Collected here are 9 crystals of two elements together with their mean nearest-neighbour distance, density and Young's modulus, as calculated in UPET with PET-OMAD-S.

| crystal | structure | mean nearest-neighbour distance (Å) | density (g/cm³) | Young's modulus (GPa) |
|---|---|---|---|---|
| W2C | Pbcn | 2.104 | 17.036 | 351 |
| AgRu3 | P4/mmm | 2.643 | 12.060 | 302 |
| TaP | WC type | 2.519 | 11.387 | 284 |
| TaZn3 | Cu3Au type | 2.734 | 10.830 | 187 |
| NiGe | CsCl type | 2.542 | 8.625 | 5 |
| AlMo | Cmmm | 2.676 | 6.855 | 207 |
| Mg3Bi2 | Pn-3m | 2.929 | 5.265 | 50 |
| Si9C | I-4 | 2.130 | 2.509 | 162 |
| Li7Zn | P-6m2 | 2.855 | 1.344 | 25 |

On the whole, the Young's modulus is higher where the density is higher, although the rule is not strict. NiGe and Si9C provide a counterexample. The density of NiGe is higher (8.625 g/cm³ against 2.509 g/cm³), but the Young's modulus of NiGe is lower (5 GPa against 162 GPa).